We ran PBEsol+D3(BJ) calculations in VASP on 8 crystals of three elements, and the table shows the resulting band gaps. Structure relaxation was done separately with PBEsol before the calculations shown here. The mean atomic mass in the table was not calculated but simply worked out from each formula.

```
crystal,mean atomic mass (u),band gap (eV)
AlGa4Sb5 (R3m),91,0.16
Si3Ge3N8 (Pm),30,3.27
AlGa4N5 (R3m),38,2.02
InTlN2 (P3m1),87,0.00
Cu4PbP10 (R3m),51,0.26
AlGa4As5 (R3m),68,0.60
AlGa4P5 (R3m),46,1.45
CdPbSe2 (R3m),119,1.00
```

Si3Ge3N8 shows the largest band gap in this set, 3.27 eV, and InTlN2 the smallest, 0.00 eV. On the whole, the mean atomic mass runs against the band gap: where the band gap is larger, the mean atomic mass tends to be lower. One exception to this is CdPbSe2, which has a larger band gap than InTlN2 (1.00 eV against 0.00 eV), yet its mean atomic mass of 119 u is higher than the 87 u of InTlN2. For the 3 crystals that contain nitrogen, the band gap averages 1.76 eV, whereas the other crystals come to 0.69 eV on average.